# Calculated refractive index, density and volume per atom for crystals of three elements

Below, the refractive index, density and volume per atom are listed for 15 crystals of three elements. These values were obtained from calculations with r2SCAN+D4 in the unnamed code.

```
crystal  structure  long-wavelength refractive index  density (g/cm³)  volume per atom (Å³)
NaLi3F4      Pm-3m                              1.39              2.7                  9.23
Zn4SeS3       P3m1                              2.38              4.5                 20.11
KClO3       P2_1/m                              1.51              2.4                 16.64
SrZn2O3       Immm                              2.03              6.0                 12.20
Na3LiF4      Pm-3m                              1.36              2.8                 11.24
MgZnF4      I4_1md                              1.47              4.1                 11.12
CdZnS2       P-4m2                              2.34              4.6                 22.06
LaAlO3        R-3c                              2.10              6.6                 10.83
Zn3CdS4      P-43m                              2.34              4.4                 20.69
ZnCd2S3       Imm2                              2.35              4.6                 23.01
SrCa2O3       Immm                              1.88              3.8                 15.69
RbBrO3         R3m                              1.67              4.0                 17.63
Mg6SeS5      P-62m                              2.25              3.0                 17.96
Li3SI           R3                              1.96              2.8                 20.95
ZnCdTe2     Pmc2_1                              2.74              5.7                 31.38
```

The refractive index ranges from 1.36 for Na3LiF4 to 2.74 for ZnCdTe2. Where the refractive index is higher, the volume per atom is mostly larger too. Against this tendency, LaAlO3 has a higher refractive index than KClO3 (2.10 against 1.51) and still a smaller volume per atom (10.83 Å³ against 16.64 Å³).